Below are the mean nearest-neighbour distance and formation energy of 18 crystals that contain cadmium. They were calculated, not measured. The method was rev-vdW-DF2, and the program was VASP. The mean atomic mass depends only on the formula. It is not an output of the calculations.

| crystal | mean atomic mass (u) | mean nearest-neighbour distance (Å) | formation energy (eV/atom) |
|---|---|---|---|
| CdBi2Sb2Te7 (P3m1) | 138.9 | 3.0623 | −0.20 |
| CdSnTeSe (Pmn2_1) | 109.4 | 2.7946 | −0.37 |
| CdPbSeS (P-6m2) | 107.7 | 2.6804 | −0.37 |
| CdPbAsCl (P3m1) | 107.5 | 2.8728 | −0.22 |
| BaCdTeO (Cmcm) | 98.3 | 2.5350 | −1.50 |
| CdSiSb2 (R3m) | 96.0 | 2.6519 | 0.22 |
| CdHgS2 (R3m) | 94.3 | 2.5429 | −0.29 |
| Cd2Sn2Se3S (Pm) | 91.4 | 2.8138 | −0.49 |
| Mg2CdSn5Se8 (Pm) | 86.6 | 2.6968 | −0.60 |
| CdSn3S4 (P4mm) | 74.6 | 2.6561 | −0.41 |
| CdSnS2 (R3m) | 73.8 | 2.5598 | −0.41 |
| CdPtGe2O4 (Cm) | 64.6 | 1.9714 | −0.90 |
| Zn2Cd3Sn3O8 (P4mm) | 59.5 | 2.1638 | −1.09 |
| CdGe2Cl6 (P-3m1) | 52.3 | 2.6804 | −1.02 |
| CdCoCl4 (C2/m) | 52.2 | 2.4779 | −0.93 |
| Cd2FeClO3 (P4/nmm) | 52.0 | 2.1642 | −1.09 |
| MnCdCl4 (P2/m) | 51.5 | 2.5569 | −1.19 |
| MgCdO2 (P4/mmm) | 42.2 | 2.1162 | −1.67 |

Crystals with a higher mean atomic mass mostly have a larger mean nearest-neighbour distance as well. Compare BaCdTeO with CdGe2Cl6. BaCdTeO has the higher mean atomic mass of the two, 98.3 u against 52.3 u. Its mean nearest-neighbour distance is still smaller, 2.5350 Å against 2.6804 Å. This pair is an exception. A further exception involves CdPtGe2O4 and MnCdCl4. The mean atomic mass is 64.6 u for CdPtGe2O4 and 51.5 u for MnCdCl4. So CdPtGe2O4 has the higher mean atomic mass. Its mean nearest-neighbour distance of 1.9714 Å is nevertheless smaller than the 2.5569 Å of MnCdCl4.